Elastic constant C44 and density in a set of crystals that contain gadolinium

This table covers elastic constant C44 and density for 8 crystals that contain gadolinium. The numbers come from calculations. They were run in VASP with PBEsol.

| crystal | C44 (GPa) | density (g/cm³) |
|---|---|---|
| GdPt3 (Cu3Au type) | 95.7 | 18.15 |
| GdNiBi (half-Heusler) | 42.1 | 10.63 |
| GdCd (CsCl type) | 42.2 | 8.74 |
| Gd2O3 (P-3m1) | 78.5 | 8.68 |
| GdMn (CsCl type) | 45.5 | 8.36 |
| GdSb (rock salt) | 20.8 | 7.88 |
| GdP (rock salt) | 41.4 | 6.92 |
| LiGd (CsCl type) | 26.5 | 5.45 |

GdPt3 has the highest density in the table, at 18.15 g/cm³. LiGd has the lowest, at 5.45 g/cm³. The density and the elastic constant C44 tend to rise together. A higher density usually comes with a higher elastic constant C44. Some crystals may not follow.

An exception is GdNiBi compared with Gd2O3. Its density is higher: 10.63 g/cm³ versus 8.68 g/cm³. Its elastic constant C44 is lower: 42.1 GPa versus 78.5 GPa. GdCd and Gd2O3 have nearly the same density: 8.74 g/cm³ and 8.68 g/cm³. Their elastic constant C44 differs clearly: 42.2 GPa and 78.5 GPa.